Computed net spin moment per atom, degree of spin polarisation near the Fermi level and density of states near the Fermi level for a set of crystals of four elements

Listed below are 18 crystals of four elements with their net spin moment per atom, degree of spin polarisation near the Fermi level and density of states near the Fermi level. All values were computed with r2SCAN+rVV10 using VASP. All structures had been relaxed with PBE+D3(BJ) before these calculations.

```
crystal     structure  net moment per atom (μB)  degree of spin polarisation (%)  DOS within 0.2 eV of the Fermi level (states/eV per atom)
NbFeAs2Cl2      P-6m2                     0.355                            18.25                                                        0.5
VPtTe2Se2        P2/m                     0.261                            37.64                                                        0.4
VMoTe2S2        P-6m2                     0.196                            10.24                                                        0.5
HfVSe3S          P3m1                     0.177                            77.63                                                        0.3
VSbAs2I2        P-6m2                     0.169                            35.93                                                        0.5
VMoTe3S          P3m1                     0.167                            43.28                                                        0.2
VMoSe2S2        P-6m2                     0.165                            46.06                                                        0.3
VMoSe2S2         P3m1                     0.159                            47.89                                                        0.1
TiVSeS3          P3m1                     0.157                            24.06                                                        0.2
ReWSe3S          P3m1                     0.154                            70.49                                                        0.4
PtReSeS3         P3m1                     0.149                            16.49                                                        0.7
VWTe2S2          P3m1                     0.149                            42.59                                                        0.2
TiMoTeS3         P3m1                     0.116                            62.48                                                        0.5
VGaSe2S2         P2/m                     0.102                            34.45                                                        0.4
VSbI4Cl4         Pmmm                     0.097                             8.29                                                        0.3
TaReSe2S2        P3m1                     0.087                            21.35                                                        0.6
ZrTiBr3Cl3       P31m                     0.042                            79.15                                                        0.4
TiMoTe2S2       P-6m2                     0.038                            40.31                                                        0.6
```

No clear relation between net spin moment per atom and density of states near the Fermi level is apparent in this table. Dividing the table by whether the crystals contain titanium gives 4 crystals with a mean net spin moment per atom of 0.088 μB and a remainder with a mean of 0.171 μB.